Consider the following 11 crystals that contain antimony. Their shear moduli were calculated using UPET at the PET-OMAD-S level, and the results are given in the table. The mean atomic mass column is obtained from the formula alone, not from the computed results.

```
crystal,shear modulus (GPa),mean atomic mass (u)
Cs8Mg4SbAs3I4 (P1),4.5,101
In5Sb3As2 (R3m),20.9,109
Al2Ga2InSb4As (C2),25.7,87
Al7Sb4As3 (Cm),30.9,64
In4Sb3As (P-43m),20.7,112
AlGaSbP (Cm),33.3,62
Li2YSbSe4 (P2/m),25.7,68
Ta5SbAs3 (Cm),68.5,139
GaIn4Sb2P3 (Cm),25.3,87
SrOs4Sb12 (Im-3),42.9,136
MgZnSi2Sb2As2 (C2),24.8,67
```

The shear modulus is highest for Ta5SbAs3 (68.5 GPa) and lowest for Cs8Mg4SbAs3I4 (4.5 GPa). In this table there is no clear relation between the shear modulus and the mean atomic mass.